Films with (001) faces: net spin moment per atom, work function and density of states near the Fermi level

The table below lists the net spin moment per atom, work function and density of states near the Fermi level of 19 films with (001) faces. I calculate all values with PBEsol in GPAW 26.7.0.

```
crystal         crystal structure                     film  net moment per atom (μB)  work function (eV)  DOS within 0.2 eV of the Fermi level (states/eV per atom)
MnSe(001)               rock salt                    7.9 Å                      2.32                 4.4                                                      0.406
Mg2ZnCuO4(001)                  –  12 Å, Cu at the surface                      0.08                 6.0                                                      0.415
FeCoSnO3(001)                   –  13 Å, Sn at the surface                      1.17                 4.0                                                      0.435
Ti3O5(001)                   Cmcm                    9.9 Å                      0.00                 3.2                                                      0.485
MnSi(001)                   P2_13                    9.0 Å                      0.76                 4.4                                                      0.572
FeB(001)                     Pnma                    9.9 Å                      0.77                 4.8                                                      0.682
MnGa(001)                   P2_13                    7.1 Å                      1.32                 4.4                                                      0.722
MnP(001)                     Pnma                    8.7 Å                      0.79                 5.0                                                      0.742
CrFeSi2(001)                 P2_1                   13.5 Å                      0.29                 4.7                                                      0.782
Ti4VSi3(001)                    –   10 Å, V at the surface                      0.13                 3.7                                                      0.870
Fe2Si(001)                 I4/mmm                   17.6 Å                      0.90                 4.7                                                      0.884
CoCu3(001)                   C2/c                    5.3 Å                      0.40                 4.8                                                      0.937
CoCu(001)                    Pmmn                    5.0 Å                      0.77                 4.4                                                      1.024
MgCo2O3(001)                    –  12 Å, Mg at the surface                      0.99                 3.0                                                      1.027
Co3Cu(001)                      –   8 Å, Cu at the surface                      1.23                 5.1                                                      1.113
Co(001)                       fcc                   15.6 Å                      1.66                 4.8                                                      1.142
NiCu(001)                    C2/m                   11.5 Å                      0.11                 4.5                                                      1.167
NiCu4Ru2(001)                   –   8 Å, Ru at the surface                      0.20                 4.9                                                      1.343
Fe(001)                       fcc                    7.3 Å                      1.56                 4.9                                                      1.402
```

I see no clear relation between the net spin moment per atom and the density of states near the Fermi level in this table.